Density, formation energy and lattice parameter a of crystals of space group P-62m that contain cadmium

This table covers 7 crystals of space group P-62m that contain cadmium. It gives their density, formation energy and lattice parameter a, calculated with PBEsol. The program was VASP. Unlike the other columns, the mean atomic mass follows from the formula.

```
crystal  density (g/cm³)  formation energy (eV/atom)   a (Å)  mean atomic mass (u)
Mg5Cd                3.0                     -0.0490  5.4256                    39
CaCd5O6              6.3                     -1.3767  6.7165                    58
CaAlCd               4.2                     -0.2384  7.3570                    60
CaCdGe               5.6                     -0.5361  7.2402                    75
CaCdSn               5.9                     -0.5520  7.5803                    90
YCdPd                8.1                     -0.6972  7.5142                   103
CaCdPb               7.4                     -0.4289  7.7029                   120
```

There is a positive tendency. Where the lattice parameter a is larger, the mean atomic mass is mostly higher too. Not every pair fits. For CaAlCd the lattice parameter a is 7.3570 Å and the mean atomic mass is 60 u. For CaCdGe they are 7.2402 Å and 75 u. The mean atomic mass of CaAlCd is lower, although its lattice parameter a is larger.

Series: CaCdGe 7.2402 Å, CaCdSn 7.5803 Å, CaCdPb 7.7029 Å. One element is replaced by the next one down its group. Each time the lattice parameter a grows. The lattice parameter a is largest for CaCdPb, 7.7029 Å, and smallest for Mg5Cd, 5.4256 Å.